For 6 sheets that contain selenium, we calculated the in-plane Young's modulus and mean nearest-neighbour distance with PBE, using CP2K 2026.2. The results are collected in the table.

| crystal | in-plane Young's modulus (N/m) | mean nearest-neighbour distance (Å) |
|---|---|---|
| WSe2 | 116.1 | 2.55 |
| Mo2SeS3 | 121.3 | 2.44 |
| ScSbTeSe2 | 66.6 | 2.83 |
| Bi2Te2Se | 59.7 | 3.09 |
| SnSb2Te2Se2 | 79.5 | 2.97 |
| WTeSe | 99.8 | 2.63 |

With 3.09 Å, the mean nearest-neighbour distance of Bi2Te2Se is the largest in this table. The mean nearest-neighbour distance of Mo2SeS3, 2.44 Å, is the smallest. As a tendency, a crystal with a larger mean nearest-neighbour distance has a lower in-plane Young's modulus. Not every pair fits. Take SnSb2Te2Se2 (mean nearest-neighbour distance 2.97 Å, in-plane Young's modulus 79.5 N/m) and ScSbTeSe2 (mean nearest-neighbour distance 2.83 Å, in-plane Young's modulus 66.6 N/m): SnSb2Te2Se2 has the larger mean nearest-neighbour distance, yet its in-plane Young's modulus is higher.